The table lists the maximum shift of a host atom, outward shift of the neighbours and defect formation energy of 11 zinc vacancies, all calculated with PBE in VASP.

\begin{tabular}{lrrrrr}
\hline
crystal & crystal structure & defect & max. shift of a host atom (Å) & mean outward shift of neighbours (Å) & defect formation energy (eV) \\
\hline
Mg3ZnO4 & P-42m & Zn vacancy, −1\% biaxial strain in the (001) plane, cell of 31 atoms & 0.27 & 0.272 & 6.0 \\
Zn5CdO6 & P3m1 & Zn vacancy (site 3 of 5), cell of 35 atoms & 0.37 & 0.305 & 5.5 \\
ZnCdO2 & Cm & Zn vacancy (site 3 of 3), cell of 35 atoms & 0.98 & 0.457 & 5.2 \\
Zn6SeS5 & P3m1 & Zn vacancy (site 4 of 6), cell of 35 atoms & 0.09 & -0.010 & 4.1 \\
Zn5SeS4 & I-4 & Zn vacancy (next to 3 S and 1 Se), cell of 29 atoms & 0.12 & -0.056 & 3.9 \\
Zn5CdSeS5 & P3m1 & Zn vacancy (site 1 of 5), cell of 35 atoms & 0.20 & -0.032 & 3.8 \\
Na2ZnS2 & Ibam & Zn vacancy, cell of 29 atoms & 0.76 & 0.182 & 3.6 \\
ZnCdSe2 & R3m & Zn vacancy, cell of 27 atoms & 0.21 & -0.029 & 3.2 \\
ZnCd2TeSeS & Pmm2 & Zn vacancy (next to 2 S and 2 Te), cell of 23 atoms & 0.20 & -0.081 & 2.7 \\
ZnTe & wurtzite & Zn vacancy, +1\% biaxial strain in the (0001) plane, cell of 35 atoms & 0.18 & -0.116 & 2.3 \\
MnZn3 & P4/mmm & Zn vacancy (site 2 of 2), cell of 31 atoms & 0.10 & -0.039 & 1.0 \\
\hline
\end{tabular}

There is a tendency for the outward shift of the neighbours to be larger in crystals whose maximum shift of a host atom is larger. The tendency does not hold for the Zn vacancy in ZnCd2TeSeS and the Zn vacancy in Zn6SeS5. The maximum shift of a host atom of the Zn vacancy in ZnCd2TeSeS is larger (0.20 Å against 0.09 Å), but its outward shift of the neighbours is smaller (-0.081 Å against -0.010 Å).